Calculated distance to the site's neighbours and density of states near the Fermi level for point defects in crystals that contain silicon

For 8 point defects in crystals that contain silicon, the distance to the site's neighbours and density of states near the Fermi level were calculated at the PBEsol level in VASP 6.6.1. The results are tabulated below.

| crystal | crystal structure | defect | mean distance to neighbours (Å) | DOS within 0.4 eV of the Fermi level (states/eV per atom) |
|---|---|---|---|---|
| SiGe2C | R3m | 25% Ga | 2.24 | 0.185 |
| Mo4SiGe7 | Pm | 7.14% Al | 2.60 | 0.194 |
| TaSiC2 | P3m1 | 25% P | 2.28 | 0.249 |
| Si2Ge3C | P3m1 | Bi-doped, cell of 24 atoms | 2.62 | 0.186 |
| NbSiC2 | Pm | 20% Ta | 2.13 | 0.315 |
| Si3Ge3SnC | Pmm2 | In-doped, cell of 32 atoms | 2.64 | 0.157 |
| Ta5Si3 | I4/mcm | 16.7% Sb | 2.71 | 0.438 |
| WSiC2 | R3m | B-doped, cell of 28 atoms | 1.89 | 0.362 |

Across these crystals, the density of states near the Fermi level gave no useful indication of the distance to the site's neighbours. The largest distance to the site's neighbours in the table belonged to Ta5Si3 with 16.7% Sb, at 2.71 Å, and the smallest to B-doped WSiC2, at 1.89 Å.